The minimum direct gap, effective hole mass and effective electron mass of 11 crystals that contain cadmium were calculated with CP2K at the LDA level and are collected in the table. The geometries used here come from an earlier relaxation with PBEsol. The mean atomic mass follows from the formula alone and needs no calculation.

```
crystal       structure  minimum direct gap (eV)  hole mass (mₑ)  mean atomic mass (u)  electron mass (mₑ)
MgAl4CdO8         F-43m                    3.523             1.1                    27                 0.3
Cd2SeSO8           Amm2                    2.252             1.5                    39                 0.4
ZnGa4CdO8         F-43m                    1.992             1.9                    42                 0.2
MgZn3Cd2O6           Cm                    0.365             0.3                    45                 0.1
Ga4CdSnO8         F-43m                    1.415             1.0                    46                 0.6
MgCdSn2O6            R3                    1.671             2.1                    47                 0.2
ZnCdSn2O6            R3                    1.186             2.4                    51                 0.2
Zn3Cd2SeS4          R3m                    1.042             0.3                    63                 0.1
Zn6Cd2TeSeS6         Pm                    0.438             0.3                    64                 0.1
In2CdS4          spinel                    1.057             0.9                    67                 0.1
Zn3Cd2Se2S3         R3m                    1.014             0.3                    68                 0.1
```

Of the crystals listed, 7 contain oxygen. Their mean effective hole mass is 1.5 mₑ, compared with 0.5 mₑ for the rest. The minimum direct gap generally follows the effective hole mass: where one is larger, the other is usually larger. Not every pair fits. ZnCdSn2O6 has an effective hole mass of 2.4 mₑ and MgAl4CdO8 one of 1.1 mₑ, yet the minimum direct gap of ZnCdSn2O6 (1.186 eV) is smaller than that of MgAl4CdO8 (3.523 eV).